Results for point defects in crystals that contain carbon: density of states near the Fermi level, change in volume per atom and distance to the site's neighbours

The table lists the density of states near the Fermi level, change in volume per atom and distance to the site's neighbours of 11 point defects in crystals that contain carbon, calculated with PBE in VASP 6.6.1.

| crystal | crystal structure | defect | DOS within 0.4 eV of the Fermi level (states/eV per atom) | change in volume (%) | mean distance to neighbours (Å) |
|---|---|---|---|---|---|
| Hf4AlInC2 | P-6m2 | Zn-doped, cell of 32 atoms | 0.34 | -0.745 | 3.2007 |
| Si9GeC2 | P3m1 | 11.1% As | 0.22 | 0.261 | 2.4131 |
| TaMo2C3 | P-6m2 | 4.17% S | 0.37 | 1.488 | 2.3709 |
| ZrHf6C7 | R-3m | 16.7% Sc | 0.23 | 0.283 | 2.3576 |
| NbSiC2 | R3m | As-doped, cell of 28 atoms | 0.38 | 4.114 | 2.3549 |
| Zr2Hf2CN3 | R-3m | B-doped, cell of 32 atoms | 0.28 | 1.175 | 2.3206 |
| TaNbCN | P3m1 | 25% H | 0.44 | 0.560 | 2.3037 |
| TiTa7C8 | Pmmm | 14.3% W | 0.34 | -0.880 | 2.2200 |
| TaSiC2 | P3m1 | 25% N, +4.5% biaxial strain in the (0001) plane | 0.44 | -1.825 | 2.0230 |
| MoSiC2 | P6_3mc | 6.25% N | 0.50 | -0.865 | 1.9446 |
| MgZrCu2C2 | P4/mmm | 25% N | 0.42 | -1.459 | 1.9190 |

- In general, a larger distance to the site's neighbours goes with a lower density of states near the Fermi level in this table.
- Compare TaMo2C3 with 4.17% S and B-doped Zr2Hf2CN3: the distance to the site's neighbours is 2.3709 Å for TaMo2C3 with 4.17% S and 2.3206 Å for B-doped Zr2Hf2CN3, so TaMo2C3 with 4.17% S has the larger distance to the site's neighbours. Its density of states near the Fermi level is nevertheless higher, at 0.37 states/eV per atom against 0.28 states/eV per atom.
- Zn-doped Hf4AlInC2 and ZrHf6C7 with 16.7% Sc also run against the tendency. The distance to the site's neighbours of Zn-doped Hf4AlInC2 is larger, at 3.2007 Å compared with 2.3576 Å, but its density of states near the Fermi level, 0.34 states/eV per atom, is higher than that of ZrHf6C7 with 16.7% Sc (0.23 states/eV per atom).